The table covers 8 films with (001) faces. Its columns give the mean nearest-neighbour distance and density of states near the Fermi level. Every value comes from a calculation with PBEsol in SIESTA 5.4.2.

\begin{tabular}{lrrrr}
\hline
crystal & crystal structure & film & mean nearest-neighbour distance (Å) & DOS within 0.2 eV of the Fermi level (states/eV per atom) \\
\hline
YSb(001) & rock salt & 9.2 Å & 3.01 & 0.1 \\
Pt(001) & fcc & 7.8 Å & 2.73 & 1.8 \\
Pd3Pt2(001) & Immm & 13.9 Å & 2.70 & 2.0 \\
Zn2Al5(001) & C2/m & 8.3 Å & 2.69 & 0.3 \\
Zr2NiPt(001) & – & 8 Å, Ni at the surface & 2.59 & 1.0 \\
VNiPt(001) & – & 8 Å, Pt at the surface & 2.44 & 1.1 \\
CuAsS(001) & Pnma & 8.2 Å & 2.22 & 0.5 \\
VC(001) & rock salt & 16.5 Å & 2.02 & 0.6 \\
\hline
\end{tabular}

The mean nearest-neighbour distance ranges from 2.02 Å for VC(001) to 3.01 Å for YSb(001). Knowing the mean nearest-neighbour distance of a crystal in this table says little about its density of states near the Fermi level.